**Thallium-doped crystals: distance to the site's neighbours, substitution energy and gap between filled and empty levels**

The following table presents calculated values of the distance to the site's neighbours, substitution energy and gap between filled and empty levels for 11 thallium-doped crystals. The calculations were performed in the unnamed code with r2SCAN.

| crystal | crystal structure | defect | mean distance to neighbours (Å) | substitution energy (eV) | gap between filled and empty levels (eV) |
|---|---|---|---|---|---|
| In4CuAg3Te8 | P-4 | Tl-doped, cell of 32 atoms | 2.90 | 0.8 | 0.281 |
| MgZnCd2TeS3 | Pm | Tl-doped, cell of 32 atoms | 2.82 | 1.6 | 0.057 |
| CdP2 | Pna2_1 | Tl-doped, cell of 24 atoms | 2.75 | 1.4 | 0.000 |
| WSi2 | P6_222 | Tl-doped, cell of 27 atoms | 2.73 | 3.6 | 0.000 |
| InAg2BSe4 | I-4 | Tl-doped, cell of 32 atoms | 2.69 | 1.1 | 0.700 |
| ScSiSe3 | – | Tl-doped, sheet, cell of 40 atoms | 2.64 | 2.1 | 0.609 |
| In3AgP2Se2 | P-4m2 | Tl-doped, cell of 32 atoms | 2.61 | 1.1 | 0.322 |
| BaIn2O4 | P2_1/m | Tl-doped, cell of 28 atoms | 2.30 | 2.6 | 2.358 |
| InBiO3 | R3c | Tl-doped, cell of 40 atoms | 2.27 | 2.8 | 2.946 |
| MgInAg2F7 | Imma | Tl-doped, cell of 44 atoms | 2.17 | 3.3 | 1.463 |
| AlAgO2 | P6_3/mmc | Tl-doped, cell of 32 atoms | 2.16 | 8.5 | 1.522 |

In most cases, a larger gap between filled and empty levels is accompanied by a smaller distance to the site's neighbours. The tendency does not hold for Tl-doped In4CuAg3Te8 and Tl-doped WSi2. The gap between filled and empty levels is 0.281 eV for Tl-doped In4CuAg3Te8 and 0.000 eV for Tl-doped WSi2, but the distance to the site's neighbours of Tl-doped In4CuAg3Te8, 2.90 Å, is larger than the 2.73 Å of Tl-doped WSi2. Among the 3 crystals that contain oxygen, the gap between filled and empty levels averages 2.275 eV, whereas the remaining crystals average 0.429 eV.

Energies are reported for neutral defects, the atoms being exchanged with the pure elements.